## Density of states near the Fermi level and maximum shift of a host atom in point defects in crystals that contain platinum

The table lists the density of states near the Fermi level and maximum shift of a host atom of 9 point defects in crystals that contain platinum. All values were calculated with PBEsol in the unnamed plane-wave code.

```
crystal	crystal structure	defect	DOS within 0.4 eV of the Fermi level (states/eV per atom)	max. shift of a host atom (Å)
PdPtSiGe	Pmc2_1	Pd vacancy, cell of 31 atoms	0.3	0.25
PdPtGe2	P2_1	Pt-on-Pd antisite, cell of 32 atoms	0.3	0.05
Al7AgPt5Ru2	R3m	Ru vacancy (site 1 of 2), cell of 44 atoms	0.6	0.46
Al4NiPt3	R3	B interstitial, −0.5% biaxial strain in the (0001) plane, cell of 33 atoms	0.2	0.44
La8Pt5Ir	I-4	Pt-on-La antisite (next to 3 Pt), cell of 28 atoms	0.7	0.77
ThPt2	cubic Laves	Th-on-Pt antisite, cell of 24 atoms	0.8	0.16
MgNbPt2	P4/mmm	Nb vacancy, cell of 31 atoms	0.5	0.05
HfPtSi2	Pmn2_1	Hf-on-Pt antisite, cell of 32 atoms	0.3	1.00
Ni2Pt	Immm	Ni vacancy, cell of 26 atoms	1.4	0.07
```

There is no clear trend between the density of states near the Fermi level and the maximum shift of a host atom among these crystals.